Below, 7 films with (010) faces that contain oxygen are listed together with their electron affinity, band gap, surface energy and mean nearest-neighbour distance, which were obtained from PBEsol calculations in the unnamed code.

\begin{tabular}{lrrrrrr}
\hline
crystal & crystal structure & film & electron affinity (eV) & band gap (eV) & surface energy (J/m²) & mean nearest-neighbour distance (Å) \\
\hline
CuPbAsO4(010) & P-1 & 11.4 Å & 3.7 & 2.02 & 0.3 & 1.81 \\
GeTe2O6(010) & P2\_1/c & 6.9 Å & 4.0 & 2.63 & 0.5 & 1.91 \\
Nb2O5(010) & Pmmn & 12.9 Å & 4.6 & 1.24 & 0.7 & 1.86 \\
SrW2O6(010) & C2/m & 8.8 Å & 4.3 & 1.55 & 1.0 & 1.92 \\
La2ScInO6(010) & P2\_1/c & 11.7 Å & 2.8 & 2.88 & 1.1 & 2.13 \\
Ti2GeSnO8(010) & Immm & 9.8 Å & 6.4 & 1.07 & 1.1 & 1.90 \\
MgZn3O4(010) & Cm & 4.9 Å & 3.9 & 1.88 & 1.2 & 1.89 \\
\hline
\end{tabular}

Crystals with a larger electron affinity tend to have a smaller band gap. One exception is given by GeTe2O6(010), whose electron affinity (4.0 eV) is larger than that of CuPbAsO4(010) (3.7 eV) while its band gap (2.63 eV) is larger than that of CuPbAsO4(010) (2.02 eV). For Ti2GeSnO8(010) an electron affinity of 6.4 eV was obtained, the largest in the set, and for La2ScInO6(010) one of 2.8 eV, the smallest.